Listed here are the minimum optical phonon frequency and minimum direct gap of 11 crystals of space group Imma. All values were obtained from PBEsol calculations run in VASP.

| crystal | min. optical phonon at Γ (cm⁻¹) | minimum direct gap (eV) |
|---|---|---|
| SiO2 | -61.60 | 5.49 |
| SrHfO3 | 72.39 | 4.06 |
| MgAlGaO4 | 151.86 | 3.90 |
| SrZrO3 | 69.64 | 3.65 |
| MgScGaO4 | 120.62 | 3.34 |
| SrSnO3 | 77.67 | 1.92 |
| SrTiO3 | -56.03 | 1.91 |
| AlInO3 | 15.78 | 1.89 |
| Si2GeN4 | 170.98 | 1.84 |
| Si2Ge | 96.41 | 0.85 |
| WMoO6 | -272.90 | 0.17 |

The values of minimum optical phonon frequency show no clear dependence on minimum direct gap here.

A negative entry among the phonon frequencies should be read as an imaginary frequency, which means that the structure is unstable in this form.